The table below lists the volume per atom, band gap and density of 9 crystals of space group Cm, all calculated with PBEsol in the unnamed plane-wave code.

```
crystal        volume per atom (Å³)  band gap (eV)  density (g/cm³)
MgHgS2                         23.8          1.056            5.032
AlGa2In3P6                     22.7          1.102            4.249
Al7AsP6                        20.8          1.356            2.566
Hf2CoNiPt2Si4                  14.4          0.000           11.289
B4SbAsP2                       13.5          0.506            4.636
Sc2TiSiO7                      12.2          4.132            3.444
Sc4In2O9                       11.4          2.785            5.374
HfTa2Nb2C5                     11.2          0.000           11.668
Sc2AlBN4                       11.0          2.191            3.463
```

The volume per atom ranges from 11.0 Å³ for Sc2AlBN4 to 23.8 Å³ for MgHgS2. For these crystals, the volume per atom and the band gap appear to vary independently of one another. Averaged over the 3 crystals that contain scandium, the volume per atom is 11.5 Å³, while the remaining crystals average 17.7 Å³. The band gaps given by PBEsol are usually somewhat smaller than the measured ones.